The band gaps of crystals with the wurtzite structure

The table covers 15 crystals with the wurtzite structure. Its columns give the band gaps, as calculated with HSE03 in VASP 6.6.1. Before the calculations, all structures were relaxed with PBE. The mean atomic mass comes from the formula alone, not from the calculations.

```
crystal  band gap (eV)  mean atomic mass (u)
BN                 6.3                    12
MgO                4.7                    20
AlN                5.2                    20
AlP                2.5                    29
GaN                2.7                    42
BeSe               4.0                    44
GaP                1.9                    50
AlAs               2.2                    51
InN                0.4                    64
BeTe               2.7                    68
GaAs               0.9                    72
AlSb               1.4                    74
CdSe               1.3                    96
GaSb               0.3                    96
CdTe               1.2                   120
```

Most crystals with a higher mean atomic mass show a smaller band gap. Compare BeTe and GaP. The mean atomic mass is 68 u for BeTe and 50 u for GaP. The band gap is 2.7 eV for BeTe and 1.9 eV for GaP. So BeTe has the higher mean atomic mass but the larger band gap.

AlSb is another exception. Its mean atomic mass of 74 u is higher than that of InN (64 u), yet its band gap of 1.4 eV is larger than the 0.4 eV of InN. The smallest band gap is found for GaSb, with 0.3 eV. The largest is found for BN, with 6.3 eV.